Here I collect 17 crystals of space group C2/m together with their longitudinal speed of sound and Young's modulus. All values come from my own SevenNet-l3i5 calculations in SevenNet.

| crystal | longitudinal speed of sound (km/s) | Young's modulus (GPa) |
|---|---|---|
| Sc2CoMoO6 | 5.21 | 93 |
| Co4Ir | 5.31 | 268 |
| Sc5Al2P7 | 6.62 | 89 |
| Mg5ZnSi2O10 | 8.17 | 175 |
| Hf4SiGeN8 | 5.68 | 191 |
| Co5Rh | 5.74 | 218 |
| Ag2Sb8O21 | 5.90 | 139 |
| Ti4NbN5 | 9.01 | 347 |
| NaZr2BiO6 | 3.99 | 69 |
| Sc6AlN7 | 9.58 | 335 |
| CsSrFe4As4 | 3.96 | 66 |
| Na8NbGaO8 | 4.61 | 37 |
| Cu2AgIr | 4.24 | 135 |
| Hf7NbN8 | 5.67 | 288 |
| Rb8NbGaO8 | 2.59 | 18 |
| GePb5Se2S4 | 3.44 | 65 |
| Sc4InN5 | 8.19 | 287 |

As a rough rule, the higher the Young's modulus, the higher the longitudinal speed of sound, with some exceptions. I would point to Co4Ir and Sc5Al2P7 as a case that goes against this. Although Co4Ir has the higher Young's modulus (268 GPa, compared with 89 GPa), its longitudinal speed of sound (5.31 km/s) is lower than that of Sc5Al2P7 (6.62 km/s). Here is another case that does not fit. Compared with Mg5ZnSi2O10, Hf7NbN8 has the higher Young's modulus, 288 GPa against 175 GPa, and still its longitudinal speed of sound is lower: 5.67 km/s as opposed to 8.17 km/s.

Keep in mind that some of these crystals exist only on paper, and calculations like these do not show which of them can be made.